This table covers 6 films that contain niobium. Its columns hold the work function and density of states near the Fermi level, which we obtain from MS2 calculations in GPAW. The calculations start from crystal structures that PBE has already relaxed.

```
crystal	crystal structure	film	work function (eV)	DOS within 0.2 eV of the Fermi level (states/eV per atom)
TaNb3V2N6(10-10)	P-62m	8.7 Å	4.2	0.617
Ta2Nb3C5(001)	–	11 Å, Ta at the surface	3.7	0.378
ZrNbC2(001)	–	9 Å, Nb at the surface	3.9	0.196
TaNb(110)	–	9 Å, Nb at the surface	4.7	1.223
NbC(001)	–	11 Å, Nb at the surface	3.6	0.352
Ta2NbC3(001)	Immm	9.5 Å	4.1	0.374
```

On the whole, the crystals with the larger work function also have the higher density of states near the Fermi level. Compare ZrNbC2(001) and Ta2Nb3C5(001). The work function of ZrNbC2(001) is larger, 3.9 eV against 3.7 eV, but its density of states near the Fermi level is lower: 0.196 states/eV per atom against 0.378 states/eV per atom. The density of states near the Fermi level ranges from 0.196 states/eV per atom for ZrNbC2(001) to 1.223 states/eV per atom for TaNb(110).